This page collects 6 crystals of three elements together with their maximum atomic spin moments, which we calculated with MS2 using VASP. The geometries were taken from an earlier relaxation with PBEsol. Note on the columns: the mean atomic mass follows from the formula alone and does not depend on the calculations.

| crystal | max. spin moment of an atom (μB) | mean atomic mass (u) |
|---|---|---|
| TiVO4 (Pmc2_1) | 1.03 | 27.1 |
| CaFe2O4 (I4_1/amd) | 1.04 | 30.8 |
| MoSeO4 (Cmmm) | 1.28 | 39.8 |
| TbVO4 (I4_1/amd) | 5.84 | 45.6 |
| MnGe3S4 (Pmmm) | 4.39 | 50.1 |
| Fe2CoPd (Pmma) | 3.00 | 69.3 |

- The maximum atomic spin moment ranges from 1.03 μB for TiVO4 up to 5.84 μB for TbVO4.
- Sorting the table by mean atomic mass shows the maximum atomic spin moment mostly rising with it, so crystals with a higher mean atomic mass usually have a larger maximum atomic spin moment.
- The tendency does not hold for Fe2CoPd and TbVO4. Although the mean atomic mass of Fe2CoPd is higher (69.3 u against 45.6 u), its maximum atomic spin moment is smaller than that of TbVO4 (3.00 μB against 5.84 μB).